We calculate the effective electron mass and minimum direct gap of 10 crystals that contain oxygen with LDA, using PySCF, and collect the results in the table below. We first relax all structures with PBEsol and then run the calculations on them. The mean atomic mass does not come from the calculations. It follows from the formula.

| crystal | structure | electron mass (mₑ) | minimum direct gap (eV) | mean atomic mass (u) |
|---|---|---|---|---|
| K3AuO | Pm-3m | 0.31 | 0.461 | 66 |
| K3BrO | Pm-3m | 0.32 | 0.734 | 43 |
| TiSiO4 | Cmmm | 0.80 | 0.919 | 23 |
| ZrGeO4 | Cmmm | 0.36 | 1.164 | 38 |
| Li2NbBiO6 | R-3 | 0.71 | 1.693 | 41 |
| Ti2N2O | Cmc2_1 | 0.90 | 2.068 | 28 |
| SrTiO3 | cubic perovskite | 0.52 | 2.131 | 37 |
| LaTaO4 | P-4m2 | 0.79 | 2.784 | 64 |
| LaScO3 | P3m1 | 0.95 | 3.681 | 46 |
| SiO2 | P4_12_12 | 3.55 | 5.997 | 20 |

SiO2 gives the largest effective electron mass, 3.55 mₑ. At the other end, K3AuO gives 0.31 mₑ. The table shows a tendency for the minimum direct gap to increase with the effective electron mass. A comparison of TiSiO4 and SrTiO3 runs against this tendency. TiSiO4 has the larger effective electron mass of the two (0.80 mₑ against 0.52 mₑ), while its minimum direct gap (0.919 eV) is smaller than that of SrTiO3 (2.131 eV).